We ran r2SCAN calculations in the unnamed code for 9 films with (11-20) faces and report their work function and density of states near the Fermi level in the following table. All structures were first relaxed with PBEsol and then used as they were.

| crystal | crystal structure | film | work function (eV) | DOS within 0.2 eV of the Fermi level (states/eV per atom) |
|---|---|---|---|---|
| Ta6Nb4C5(11-20) | – | 8 Å, Nb at the surface | 3.5 | 0.7 |
| HfTaC2(11-20) | R-3m | 9.6 Å | 3.7 | 0.3 |
| CaMgSi2Ge2(11-20) | R3m | 5.8 Å | 3.8 | 0.5 |
| TiTaC2(11-20) | R-3m | 7.7 Å | 3.9 | 0.3 |
| MnFeNiPt(11-20) | R3m | 8.0 Å | 4.3 | 0.7 |
| TiTaAl2Ru4(11-20) | R-3m | 6.4 Å | 4.6 | 0.6 |
| InCuO2(11-20) | R3m | 5.1 Å | 4.7 | 0.4 |
| Ni2SbAs(11-20) | P-6m2 | 9.4 Å | 4.8 | 0.6 |
| Ge3Pb(11-20) | P3m1 | 6.3 Å | 4.9 | 0.4 |

Ge3Pb(11-20) has the largest work function in the table, 4.9 eV, and Ta6Nb4C5(11-20) the smallest, 3.5 eV. For these crystals, knowing the density of states near the Fermi level tells you little about the work function. Averaged over the 3 crystals that contain carbon, the work function is 3.7 eV. For the rest it is 4.5 eV.